### Table of density of states near the Fermi level and volume per atom: crystals of space group P6_222

Calculations with PBEsol in GPAW 26.7.0 give the density of states near the Fermi level and volume per atom of the 10 crystals of space group P6_222 collected in the table. The mean atomic mass is not a result of the calculations. It follows directly from the chemical formula.

```
crystal  DOS within 0.2 eV of the Fermi level (states/eV per atom)  volume per atom (Å³)  mean atomic mass (u)
WPb2                                                          0.61                 21.52                199.41
CrSn2                                                         0.70                 19.58                 96.47
TaAl2                                                         0.69                 16.52                 78.30
TaAs2                                                         0.53                 16.44                110.26
TiGe2                                                         0.45                 15.49                 64.38
VGa2                                                          0.88                 14.76                 63.46
VGe2                                                          0.64                 14.29                 65.40
TiSi2                                                         0.42                 13.87                 34.68
VSi2                                                          0.58                 12.54                 35.70
MoC2                                                          0.34                  8.55                 39.99
```

No crystal in the table exceeds WPb2 in volume per atom, which reaches 21.52 Å³ there, and none falls below MoC2, at 8.55 Å³. There is a tendency for volume per atom and mean atomic mass to go together: a larger volume per atom generally comes with a higher mean atomic mass. Compare TiSi2 with MoC2. The volume per atom of TiSi2 is 13.87 Å³, that of MoC2 8.55 Å³, and yet the mean atomic mass of TiSi2 (34.68 u) is lower than that of MoC2 (39.99 u).